**Calculated values of distance to the site's neighbours, density of states near the Fermi level and change in volume per atom for point defects in crystals that contain tin**

Using SIESTA with PBEsol, the distance to the site's neighbours, density of states near the Fermi level and change in volume per atom were calculated for 13 point defects in crystals that contain tin, and the table below presents them side by side.

| crystal | crystal structure | defect | mean distance to neighbours (Å) | DOS within 0.4 eV of the Fermi level (states/eV per atom) | change in volume (%) |
|---|---|---|---|---|---|
| Sn | I4_1/amd | 12.5% Al | 2.9480 | 0.469 | -4.05 |
| In3Pt2Sn | R3m | 16.7% Ag | 2.7601 | 0.360 | -1.82 |
| Si3Sn | Cm | 16.7% Al | 2.4964 | 0.128 | -1.80 |
| Si2Ge3Sn2C | Pmm2 | 12.5% Ga | 2.1376 | 0.169 | -1.75 |
| CuAu5Sn6 | R-3 | 20% Zn | 2.8007 | 0.365 | -1.04 |
| CuAu2Sn3 | Cmc2_1 | 8.33% As | 2.7575 | 0.377 | -0.99 |
| Au5Sn | R32 | 5% Pd | 2.9085 | 0.297 | -0.53 |
| In2AuSn2 | Aea2 | 25% Zn | 2.8506 | 0.435 | -0.24 |
| Si3Ge2Sn5 | R3m | 6.67% Tl | 2.7303 | 0.182 | -0.11 |
| SnP | rock salt | Sb-doped, cell of 32 atoms | 2.7843 | 0.330 | 0.25 |
| CuAuSn2 | P3m1 | 5.56% Bi | 2.8683 | 0.332 | 0.77 |
| Ga5GeSn2 | P3m1 | 20% As | 2.8526 | 0.365 | 0.95 |
| Ge5Sn7 | Pmm2 | 20% As | 2.6307 | 0.172 | 1.17 |

On the whole, the distance to the site's neighbours and the density of states near the Fermi level rise together: where the distance to the site's neighbours is larger, the density of states near the Fermi level is mostly higher too, with some exceptions. Au5Sn with 5% Pd and CuAu2Sn3 with 8.33% As run against this tendency. Au5Sn with 5% Pd has the larger distance to the site's neighbours (2.9085 Å against 2.7575 Å), while its density of states near the Fermi level of 0.297 states/eV per atom is lower than the 0.377 states/eV per atom of CuAu2Sn3 with 8.33% As. Sn with 12.5% Al stands out with a density of states near the Fermi level of 0.469 states/eV per atom, the highest in the table, while the density of states near the Fermi level of Si3Sn with 16.7% Al, at 0.128 states/eV per atom, is the lowest.